# Elastic constant C13, density, elastic constant C44 and longitudinal speed of sound for crystals that contain cobalt

Listed here are 7 crystals that contain cobalt with their elastic constant C13, density, elastic constant C44 and longitudinal speed of sound. I obtained every value from PBE calculations run in CP2K 2026.2.

```
crystal,structure,C13 (GPa),density (g/cm³),C44 (GPa),longitudinal speed of sound (km/s)
CoRuSi2,P4/mmm,145.2,7.6,62.91,6.6
Co3IrSi4,R3,153.5,8.6,96.27,6.4
Al2CoCu,P4/mmm,125.6,5.9,116.09,6.3
TiAlCoAg,P4mm,108.1,6.9,73.29,5.3
Co2NCl,P-4m2,67.0,5.4,10.40,5.1
CoNi2Ge6,I4/mmm,83.0,7.1,35.64,4.6
CoNi2Sn6,I4/mmm,50.3,7.8,26.98,4.0
```

Where the longitudinal speed of sound is higher, the elastic constant C13 tends to be higher too. CoRuSi2 goes against this. Its longitudinal speed of sound is higher than that of Co3IrSi4 (6.6 km/s against 6.4 km/s), yet its elastic constant C13 is lower (145.2 GPa against 153.5 GPa). The longitudinal speed of sound ranges from 4.0 km/s for CoNi2Sn6 to 6.6 km/s for CoRuSi2.